Films with (100) faces compared by work function and density of states near the Fermi level

The table lists 11 films with (100) faces with their work function and density of states near the Fermi level. All values come from PBE+D3(BJ) calculations run in CP2K. The geometries were fixed in advance. They had been relaxed with PBE.

| crystal | crystal structure | film | work function (eV) | DOS within 0.2 eV of the Fermi level (states/eV per atom) |
|---|---|---|---|---|
| CuSe2(100) | Pnnm | 12.7 Å | 5.02 | 0.5 |
| Si3GeC2(100) | I-4m2 | 9.8 Å | 4.64 | 0.1 |
| Cu2GeSe3(100) | Imm2 | 6.1 Å | 5.07 | 0.4 |
| AlAu(100) | P2_1/m | 12.8 Å | 4.44 | 0.3 |
| Au9HgSn2(100) | C2 | 8.7 Å | 4.57 | 0.3 |
| Ag3Sn(100) | Pmmn | 7.3 Å | 4.41 | 0.3 |
| CuAuSn4Bi4(100) | C2 | 9.9 Å | 3.82 | 0.4 |
| Na2Au3(100) | Immm | 9.5 Å | 3.96 | 0.2 |
| Ga3AsN2(100) | I-4m2 | 5.3 Å | 4.17 | 0.1 |
| Li2Mg(100) | Cmcm | 4.9 Å | 2.93 | 0.5 |
| In4CuAg(100) | I422 | 13.7 Å | 3.90 | 0.4 |

Cu2GeSe3(100) has the largest work function here, 5.07 eV. Li2Mg(100) has the smallest, 2.93 eV. For these crystals, the work function and the density of states near the Fermi level show no clear link. Compare Na2Au3(100) and In4CuAg(100). Their work function is nearly the same, 3.96 eV and 3.90 eV. Their density of states near the Fermi level is clearly different, 0.2 states/eV per atom and 0.4 states/eV per atom.